Distance to the site's neighbours, substitution energy and change in volume per atom of arsenic-doped crystals

We list 9 arsenic-doped crystals in the table below. Each row shows the distance to the site's neighbours, substitution energy and change in volume per atom of one crystal. These values were computed with PET-OMat-S in UPET 0.3.1.

| crystal | crystal structure | defect | mean distance to neighbours (Å) | substitution energy (eV) | change in volume (%) |
|---|---|---|---|---|---|
| Fe8Co3Ni | Pm-3m | As-doped, cell of 24 atoms | 2.3623 | −1.44 | 0.2 |
| Au5Sn | R32 | As-doped, cell of 24 atoms | 2.9674 | 0.97 | −1.0 |
| SiGe | Imm2 | As-doped, +1.2% biaxial strain in the (110) plane, cell of 32 atoms | 2.4666 | 0.22 | 0.0 |
| Cd2TeSe | R3m | As-doped, cell of 28 atoms | 2.6229 | 1.47 | 0.0 |
| Al2In2SbP3 | Pm | As-doped, cell of 32 atoms | 2.5647 | 0.10 | 0.8 |
| KNaSe | half-Heusler | As-doped, cell of 24 atoms | 3.2201 | 2.84 | 1.1 |
| PbS | rock salt | As-doped, cell of 32 atoms | 2.9747 | 1.50 | 0.0 |
| SiGe3 | P6_3mc | As-doped, −1.6% biaxial strain in the (0001) plane, cell of 32 atoms | 2.4739 | 0.28 | 0.1 |
| VW3Si6Ge2 | C2/m | As-doped, cell of 36 atoms | 2.6793 | 0.54 | 0.6 |

The substitution energy ranges from −1.44 eV for As-doped Fe8Co3Ni to 2.84 eV for As-doped KNaSe. Crystals with a higher substitution energy mostly have a larger distance to the site's neighbours as well. Compare As-doped SiGe with As-doped Al2In2SbP3. The substitution energy is higher for As-doped SiGe (0.22 eV against 0.10 eV). The distance to the site's neighbours is smaller for As-doped SiGe (2.4666 Å against 2.5647 Å). This runs against the tendency. We consider neutral defects only. Each energy assumes that atoms are exchanged with the pure elements.